**Minimum direct gap and effective hole mass for crystals that contain oxygen**

The minimum direct gap and effective hole mass of 8 crystals that contain oxygen were calculated with r2SCAN in Quantum ESPRESSO and are listed below.

```
crystal	minimum direct gap (eV)	hole mass (mₑ)
ZnO (P4_2/mnm)	1.3	0.53
MgO (P4_2/mnm)	4.1	2.02
BeO (P4_2/mnm)	8.0	1.23
KScHf2O6 (Amm2)	4.3	1.82
MgO (rock salt)	5.7	0.89
Li2O (antifluorite)	6.2	1.40
La2ScAlO6 (C2/m)	4.5	1.48
KScTi2O6 (Amm2)	3.5	1.60
```

Of all entries, MgO (P4_2/mnm) has the largest effective hole mass and ZnO the smallest: 2.02 mₑ and 0.53 mₑ. In this table, minimum direct gap and effective hole mass show no clear relation. For the 3 crystals that contain scandium, the effective hole mass averages 1.63 mₑ. For the remaining crystals it averages 1.21 mₑ.